## Calculated defect formation energy and outward shift of the neighbours of point defects in crystals that contain oxygen

Listed here are defect formation energy and outward shift of the neighbours for 8 point defects in crystals that contain oxygen. The values were obtained from calculations with PET-OMat-S+D3(BJ) in UPET.

| crystal | crystal structure | defect | defect formation energy (eV) | mean outward shift of neighbours (Å) |
|---|---|---|---|---|
| LaYAl2O6 | R32 | Y-on-La antisite, cell of 40 atoms | 0.009 | −0.10 |
| Ba2ZrTiO6 | Fm-3m | Ba vacancy, cell of 39 atoms | 8.614 | 0.06 |
| Na2SeO4 | Fddd | Na vacancy, cell of 27 atoms | 5.217 | 0.11 |
| Sc3GaO6 | R-3 | Ga vacancy, cell of 39 atoms | 9.703 | 0.12 |
| Li5CuSO2 | P4/mmm | S-on-Cu antisite, cell of 36 atoms | 0.862 | 0.14 |
| ZrHf2TiO8 | C2/m | Hf vacancy, cell of 35 atoms | 16.986 | 0.15 |
| AlInCdO4 | R3m | Al vacancy, cell of 27 atoms | 11.629 | 0.18 |
| LaNbSi2O8 | I-4m2 | Si vacancy (site 1 of 2), cell of 35 atoms | 11.549 | 0.40 |

- At the top of the range in defect formation energy stands the Hf vacancy in ZrHf2TiO8 with 16.986 eV. At the bottom stands the Y-on-La antisite in LaYAl2O6 with 0.009 eV.
- In general, the defect formation energy is higher where the outward shift of the neighbours is larger.
- Not all crystals follow this pattern. For the S-on-Cu antisite in Li5CuSO2, the outward shift of the neighbours is 0.14 Å and thus larger than the 0.06 Å of the Ba vacancy in Ba2ZrTiO6, while the defect formation energy of the S-on-Cu antisite in Li5CuSO2 (0.862 eV) is lower than that of the Ba vacancy in Ba2ZrTiO6 (8.614 eV).
- A further exception is given by the Si vacancy in LaNbSi2O8 and the Hf vacancy in ZrHf2TiO8: the outward shift of the neighbours of the Si vacancy in LaNbSi2O8 is larger (0.40 Å against 0.15 Å), yet its defect formation energy is lower (11.549 eV against 16.986 eV).